Calculated values, PBEsol in SIESTA: electron affinity, minimum direct gap, ionisation energy and surface energy for 9 films that contain silicon, one row per crystal.

```
crystal         crystal structure    film  electron affinity (eV)  minimum direct gap (eV)  ionisation energy (eV)  surface energy (J/m²)
Lu2Si2O7(110)                C2/m  10.6 Å                   2.383                      4.1                     6.5                  1.227
SiO2(001)                P4_32_12   7.0 Å                   4.398                      3.7                     8.1                  2.102
TiSiO4(100)                  Cmmm   6.3 Å                   4.668                      3.4                     7.9                  0.719
SiGeO4(100)               P-42_1m   6.5 Å                   5.433                      2.9                     8.4                  1.252
SiSe2O6(010)               P2_1/c   6.5 Å                   5.053                      2.3                     7.4                  1.014
MgSiN2(110)                 I-42d   4.9 Å                   2.866                      2.3                     4.9                  2.331
BaTlSiH(11-20)               P3m1   6.8 Å                   3.335                      0.6                     3.7                  0.777
SnSiO4(100)                Pmn2_1   8.9 Å                   5.926                      0.4                     6.3                  1.394
Si3GeC2(100)                 Imm2   8.0 Å                   4.947                      0.3                     5.1                  1.708
```

Of all rows, MgSiN2(110) shows the highest surface energy, at 2.331 J/m². The lowest surface energy belongs to TiSiO4(100), at 0.719 J/m². I checked whether the minimum direct gap tracks the surface energy, and in this set it does not in any clear way.